### Mean nearest-neighbour distance and formation energy of crystals that contain ruthenium

I calculated the mean nearest-neighbour distance and formation energy of 11 crystals that contain ruthenium with revPBE, using Quantum ESPRESSO 7.5, and the table lists the results.

\begin{tabular}{lrrr}
\hline
crystal & structure & mean nearest-neighbour distance (Å) & formation energy (eV/atom) \\
\hline
ZrPtRuSi2 & I-4m2 & 2.498 & -0.8466 \\
CoRu2Mo & P-6m2 & 2.627 & 0.1296 \\
AlRu & CsCl type & 2.611 & -0.6283 \\
Co2Ru4WMo & P-6m2 & 2.629 & 0.1423 \\
ZrNiRuSi2 & I-4m2 & 2.464 & -0.7677 \\
NiRu2 & fluorite & 2.441 & 0.7749 \\
CoRu2W & P-6m2 & 2.631 & 0.1546 \\
SrRu2PbO6 & Amm2 & 2.125 & -1.2039 \\
GaRu & CsCl type & 2.634 & -0.2568 \\
ZrRu & CsCl type & 2.842 & -0.6504 \\
TiRu & CsCl type & 2.680 & -0.7392 \\
\hline
\end{tabular}

No crystal here exceeds the mean nearest-neighbour distance of ZrRu, which is 2.842 Å, and none falls below that of SrRu2PbO6, which is 2.125 Å. The formation energy does not follow the mean nearest-neighbour distance in any clear way here. Compare ZrNiRuSi2 and NiRu2: similar mean nearest-neighbour distance, 2.464 Å and 2.441 Å, but distinctly different formation energy, -0.7677 eV/atom and 0.7749 eV/atom.